This data set lists the distance to the site's neighbours and change in volume per atom of 18 point defects in crystals that contain platinum. All values were calculated with PBE in VASP 6.6.1.

| crystal | crystal structure | defect | mean distance to neighbours (Å) | change in volume (%) |
|---|---|---|---|---|
| Rb2PtS2 | Immm | 14.3% Au | 2.5311 | 0.998 |
| Pt2Si | I4/mmm | Ge-doped, cell of 24 atoms | 2.5465 | 0.996 |
| Co2PdPtSi2 | P-4m2 | 25% Cu | 2.3996 | 1.592 |
| CaPtB2O6 | R-3 | 12.5% Si | 1.6790 | 1.815 |
| Ti3Pt3Si2Ge | P-6 | Hf-doped, cell of 27 atoms | 3.0183 | 0.991 |
| PtSi | Pnma | 25% Ag | 2.7609 | 3.334 |
| Al4NiPt | I422 | 25% Ag | 2.7265 | 2.926 |
| InCuPt2 | P4/mmm | 12.5% Sn | 2.8218 | 0.106 |
| PtRhO4 | Cmmm | Bi-doped, cell of 24 atoms | 2.1472 | 4.343 |
| HfPtSi | half-Heusler | 25% Co | 2.5155 | -3.541 |
| PtSn | NiAs type | 12.5% Ag | 2.8349 | 1.315 |
| Y2NiPtBi2 | R3m | Ag-doped, cell of 24 atoms | 2.9653 | 2.558 |
| BaPt5 | P6/mmm | 10% Zn | 2.6748 | -0.347 |
| PtAs2 | Pa-3 | 12.5% S | 2.5061 | -0.228 |
| Fe4PdPt3 | Cmmm | 8.33% Ni | 2.6510 | -1.049 |
| Cu3Pt | Cu3Au type | Zn-doped, cell of 32 atoms | 2.6175 | -0.427 |
| Ti2PdPtSi2 | Pmn2_1 | Ga-doped, cell of 24 atoms | 2.6385 | 0.835 |
| FeNiPdPt | Pmmm | 12.5% Ge | 2.7278 | 0.914 |

No consistent link between distance to the site's neighbours and change in volume per atom is apparent in these data. HfPtSi with 25% Co and PtAs2 with 12.5% S have nearly the same distance to the site's neighbours (2.5155 Å and 2.5061 Å) but clearly different values of change in volume per atom (-3.541 % and -0.228 %). At 3.0183 Å, the distance to the site's neighbours of Hf-doped Ti3Pt3Si2Ge is the largest in the table, whereas that of CaPtB2O6 with 12.5% Si, at 1.6790 Å, is the smallest.